Listed are 10 films with (110) faces that contain phosphorus with their band gap and electron affinity, all computed at the PBE level in CP2K. Structures had been relaxed with PBEsol before these calculations.

```
crystal        crystal structure                    film  band gap (eV)  electron affinity (eV)
Mg2P2O7(110)                C2/m                  15.0 Å          4.936                    2.34
GaP(110)             zinc blende                   3.9 Å          1.856                    3.83
GaInP2(110)                I-42d                   4.0 Å          1.846                    3.78
InP(110)             zinc blende                   4.2 Å          1.796                    3.74
SrCaPBr(110)              P4/mmm                   6.1 Å          1.248                    2.35
AlP(110)                       –  10 Å, P at the surface          1.024                    4.91
GaAlP2(110)                I-42d                   9.6 Å          0.989                    4.55
AlGaInP3(110)             C222_1                  15.9 Å          0.728                    4.49
In5As3P2(110)                  –  11 Å, P at the surface          0.683                    4.33
BP(110)              zinc blende                  16.0 Å          0.413                    5.05
```

- The largest electron affinity belongs to BP(110) (5.05 eV), the smallest electron affinity to Mg2P2O7(110) (2.34 eV).
- Band gap and electron affinity tend to run opposite ways: a larger band gap mostly means a smaller electron affinity.
- Against this, GaP(110) has a larger band gap than SrCaPBr(110) (1.856 eV against 1.248 eV) but a larger electron affinity (3.83 eV against 2.35 eV).
- The 3 crystals that contain aluminium have a mean electron affinity of 4.65 eV, the others one of 3.63 eV.